Calculated net spin moment per atom and band gap on the k-point mesh for crystals that contain silicon

The table lists the net spin moment per atom and band gap on the k-point mesh of 18 crystals that contain silicon, calculated with r2SCAN in VASP. All crystal structures used here come from an earlier relaxation with PBE+U. A gap below 0.1 eV counts as zero.

```
crystal               net moment per atom (μB)  gap on the k-point mesh (eV)
Rb2Ni2Si2O7 (P-31m)                       0.00                          3.06
Sr3NiSi2O8 (C2/c)                         0.14                          2.98
Ba2CoSi2O7 (P-42_1m)                      0.00                          2.18
Na2Co2Si2O7 (Ama2)                        0.00                          2.04
Ni3SiO5 (P4/nmm)                          0.00                          1.86
Ca2Co2SiO7 (P-42_1m)                      0.00                          1.19
Co2Ag2Si2O7 (Ama2)                        0.00                          1.07
Rb2NiSi2O6 (C222_1)                       0.18                          1.03
Rb4NiSi2O7 (P-1)                          0.14                          1.01
Mn3FeSi2O8 (P2_1)                         0.07                          0.96
CsCrSiO4 (Pnma)                           0.43                          0.80
Zn3FeSi2O8 (P2_1/c)                       0.29                          0.77
MnAgSi3O8 (Pc)                            0.31                          0.74
Mn3NiSi2O8 (Imma)                         0.21                          0.54
MnAg2SiO4 (Pmn2_1)                        0.62                          0.30
FeAg2Si2O6 (Fdd2)                         0.36                          0.00
MnTl2SiO5 (P4/nmm)                        0.00                          0.00
La3Ni5SiO14 (P3)                          0.30                          0.00
```

As the band gap on the k-point mesh rises, the net spin moment per atom mostly drops, though not in every case. Despite a band gap on the k-point mesh of 1.03 eV, larger than the 0.00 eV of MnTl2SiO5, Rb2NiSi2O6 has a net spin moment per atom of 0.18 μB, which is larger than the 0.00 μB of MnTl2SiO5. Likewise, the net spin moment per atom of Sr3NiSi2O8 is larger than that of Co2Ag2Si2O7 (0.14 μB against 0.00 μB), even though Sr3NiSi2O8 has the larger band gap on the k-point mesh, 2.98 eV compared with 1.07 eV. Averaged over the 4 entries that contain cobalt, the net spin moment per atom is 0.00 μB. For the rest it is 0.22 μB.